The formation energy and band gap of crystals that contain yttrium from calculation

For each of 16 crystals that contain yttrium, the table gives the formation energy and band gap as calculated with LDA in VASP.

| crystal | structure | formation energy (eV/atom) | band gap (eV) |
|---|---|---|---|
| Y2O3 | R-3c | -3.95 | 4.4 |
| Y4AsPS3 | P-6m2 | -1.71 | 0.0 |
| Y6InBN8 | C2/m | -1.60 | 0.5 |
| LuYAl2O6 | I-42m | -3.72 | 3.7 |
| YPtBi | half-Heusler | -1.09 | 0.0 |
| YIn3O6 | R3 | -2.42 | 2.1 |
| Y3AlN4 | R-3m | -1.83 | 0.2 |
| LaYO3 | R-3c | -3.81 | 4.3 |
| YScAlN3 | Imm2 | -1.80 | 0.4 |
| LuYO3 | R3c | -4.03 | 4.5 |
| La2YScO6 | P4/mmm | -3.54 | 1.7 |
| Y6GaInN8 | C2/m | -1.59 | 0.7 |
| YScGaN3 | P3m1 | -1.51 | 0.7 |
| Y3GaN4 | R-3m | -1.60 | 0.5 |
| YScTa2O8 | P2 | -3.61 | 4.0 |
| YInAgAu3 | R3m | -0.45 | 0.0 |

The formation energy hardly differs between La2YScO6 (-3.54 eV/atom) and YScTa2O8 (-3.61 eV/atom), while the band gap does: 1.7 eV against 4.0 eV. Crystals with a higher formation energy mostly have a smaller band gap.

Y6GaInN8 does not follow this: its formation energy is higher than that of Y3AlN4 (-1.59 eV/atom against -1.83 eV/atom), yet its band gap is larger (0.7 eV against 0.2 eV). Crystals that contain oxygen (7 of them) average 3.5 eV in band gap, while the others average 0.3 eV.